**Minimum direct gap and electron affinity calculated for films with (110) faces that contain sulfur**

The table gives the minimum direct gap and electron affinity calculated for 7 films with (110) faces that contain sulfur. The calculations were performed with VASP 6.6.1 at the revTPSS level. The structures used here were obtained from a preceding relaxation with PBEsol.

| crystal | crystal structure | film | minimum direct gap (eV) | electron affinity (eV) |
|---|---|---|---|---|
| Zn5Se3S2(110) | – | 10 Å, S at the surface | 2.02 | 3.742 |
| InAgS2(110) | I-42d | 8.2 Å | 1.36 | 4.458 |
| CuBS2(110) | I-42d | 5.3 Å | 1.18 | 4.444 |
| TiSnS4(110) | Imma | 5.0 Å | 0.87 | 5.174 |
| LaSO(110) | Cmce | 10.7 Å | 2.11 | 1.514 |
| Zn2SeS(110) | – | 8 Å, S at the surface | 2.17 | 3.681 |
| In2TeS(110) | Pmn2_1 | 7.8 Å | 0.87 | 4.580 |

A larger minimum direct gap is generally accompanied by a smaller electron affinity, although the trend is not strict. Contrary to this tendency, InAgS2(110) has a larger minimum direct gap than CuBS2(110) (1.36 eV against 1.18 eV), while its electron affinity is larger (4.458 eV against 4.444 eV). The smallest electron affinity is obtained for LaSO(110), with 1.514 eV, and the largest for TiSnS4(110), with 5.174 eV.